**Fermi velocity and density of states near the Fermi level in a set of crystals of space group Pmm2**

Below are the Fermi velocity and density of states near the Fermi level of 15 crystals of space group Pmm2. They were calculated with PBE. The program was GPAW. The structures used here were not relaxed with the same method. Their relaxation had been done with PBEsol. Mean atomic mass comes directly from the formula. The calculations do not produce it.

```
crystal   mean Fermi velocity (×10⁵ m/s)  mean atomic mass (u)  DOS within 0.2 eV of the Fermi level (states/eV per atom)
Ti2CuPd                            2.482                    66                                                        1.1
TiWC2                              2.655                    64                                                        0.8
CoNiPtRu                           2.716                   103                                                        1.2
VWC2                               2.939                    65                                                        0.7
TiSnPbC                            3.076                    96                                                        0.6
NbRuN2                             3.478                    55                                                        0.5
NbWC2                              3.626                    75                                                        0.6
ZnPbAsI                            3.926                   119                                                        0.3
NbMoN2                             4.599                    54                                                        0.4
TiTaSi2                            4.938                    71                                                        0.6
WMoN2                              5.518                    77                                                        0.5
GaBAsN                             5.744                    42                                                        0.4
InBAsN                             6.611                    54                                                        0.3
GaBSbP                             8.193                    58                                                        0.3
AlBAsN                             8.294                    32                                                        0.2
```

As a rule, a higher density of states near the Fermi level goes with a lower Fermi velocity in this table. WMoN2 and ZnPbAsI go against this tendency. The density of states near the Fermi level of WMoN2 is higher, at 0.5 states/eV per atom against 0.3 states/eV per atom. Yet its Fermi velocity is higher, at 5.518 ×10⁵ m/s against 3.926 ×10⁵ m/s.

Going down the group in AlBAsN 8.294 ×10⁵ m/s, GaBAsN 5.744 ×10⁵ m/s, InBAsN 6.611 ×10⁵ m/s, the Fermi velocity neither rises nor falls all the way. The Fermi velocity ranges from 2.482 ×10⁵ m/s for Ti2CuPd to 8.294 ×10⁵ m/s for AlBAsN. Of the crystals in the table, 4 contain boron. For these, the Fermi velocity averages 7.210 ×10⁵ m/s. For the rest, it averages 3.632 ×10⁵ m/s.